Results for films with (001) faces: surface energy and mean nearest-neighbour distance

The table below lists the surface energy and mean nearest-neighbour distance of 11 films with (001) faces. All values were calculated with PBE in Quantum ESPRESSO.

| crystal | crystal structure | film | surface energy (J/m²) | mean nearest-neighbour distance (Å) |
|---|---|---|---|---|
| In2AuSn2(001) | C2/m | 6.4 Å | 0.3 | 2.966 |
| MgPb(001) | C2/m | 5.4 Å | 0.4 | 3.184 |
| YAs(001) | rock salt | 8.7 Å | 0.7 | 2.865 |
| HfP(001) | rock salt | 7.9 Å | 0.7 | 2.532 |
| Au(001) | fcc | 6.2 Å | 0.9 | 2.916 |
| Sc4InN5(001) | I4/m | 4.5 Å | 1.0 | 2.165 |
| ZrTe(001) | Pnma | 10.6 Å | 1.0 | 2.881 |
| ZrN(001) | rock salt | 9.2 Å | 1.4 | 2.222 |
| CoSi(001) | P2_13 | 8.9 Å | 1.9 | 2.308 |
| Fe(001) | bcc | 15.6 Å | 2.5 | 2.453 |
| NbB(001) | Cmcm | 4.8 Å | 3.3 | 2.066 |

- Of the crystals in the table, NbB(001) has the highest surface energy, at 3.3 J/m², and In2AuSn2(001) has the lowest, at 0.3 J/m².
- In this table, a higher surface energy mostly goes along with a smaller mean nearest-neighbour distance.
- Sc4InN5(001) and Fe(001) are one counterexample. The surface energy of Fe(001) (2.5 J/m²) is higher than that of Sc4InN5(001) (1.0 J/m²), but the mean nearest-neighbour distance of Fe(001) (2.453 Å) is larger than that of Sc4InN5(001) (2.165 Å).
- The comparison of ZrTe(001) with HfP(001) gives a further exception. Although ZrTe(001) reaches a higher surface energy of 1.0 J/m², compared with 0.7 J/m² for HfP(001), its mean nearest-neighbour distance (2.881 Å) is larger than that of HfP(001) (2.532 Å).